## Exercise: density, Young's modulus and Debye temperature of crystals that contain antimony

We consider 8 crystals that contain antimony. For each of them, density, Young's modulus and Debye temperature were calculated with PBEsol, using VASP 6.6.1.

```
crystal           density (g/cm³)  Young's modulus (GPa)  elastic Debye temperature (K)
SrSb (P-62m)                  4.8                  51.11                          205.5
In4Sb3P (P-4m2)               5.5                  58.23                          211.0
K2Mg2SbP (Imma)               2.7                  40.23                          264.3
Ga2SbAs (R3m)                 5.4                  86.94                          283.2
Mg6SbAs3 (R-3m)               3.3                  72.93                          336.8
InBSbP (R3m)                  5.4                 115.57                          348.8
Al7Sb2As4P (R3m)              3.7                  91.67                          355.9
Cd2Sb2O7 (Fd-3m)              7.0                 220.00                          500.1
```

There is a general trend between the Debye temperature and the Young's modulus. It is not strict, but a higher Debye temperature mostly means a higher Young's modulus. An example against the trend is K2Mg2SbP compared with SrSb. With 264.3 K against 205.5 K, K2Mg2SbP has the higher Debye temperature. Its Young's modulus, however, is lower: 40.23 GPa against 51.11 GPa.